**Computed minimum direct gaps for a set of crystals of space group P-6m2**

Listed below are 8 crystals of space group P-6m2 with their minimum direct gaps, as obtained from PBEsol+D3 calculations in GPAW. These calculations were performed on structures that had already been relaxed at the r2SCAN+D3(BJ) level. Unlike the other columns, the mean atomic mass is determined by the composition alone and does not come from the calculations.

```
crystal   minimum direct gap (eV)  mean atomic mass (u)
InTe                         0.24                121.21
ZnSnTeSe                     0.43                 97.67
InSe                         0.30                 96.90
Ga2TeSe                      0.18                 86.50
GaSe                         0.89                 74.35
InS                          0.71                 73.44
Al2TeSe                      1.08                 65.13
AlSe                         1.95                 52.98
```

In general, a larger minimum direct gap goes with a lower mean atomic mass in this table, although the relation does not hold for every pair. One deviation is found for ZnSnTeSe and Ga2TeSe. The minimum direct gap is 0.43 eV for ZnSnTeSe and 0.18 eV for Ga2TeSe, while the mean atomic mass is 97.67 u and 86.50 u, so the mean atomic mass of ZnSnTeSe is higher despite its larger minimum direct gap. The minimum direct gap ranges from 0.18 eV for Ga2TeSe to 1.95 eV for AlSe.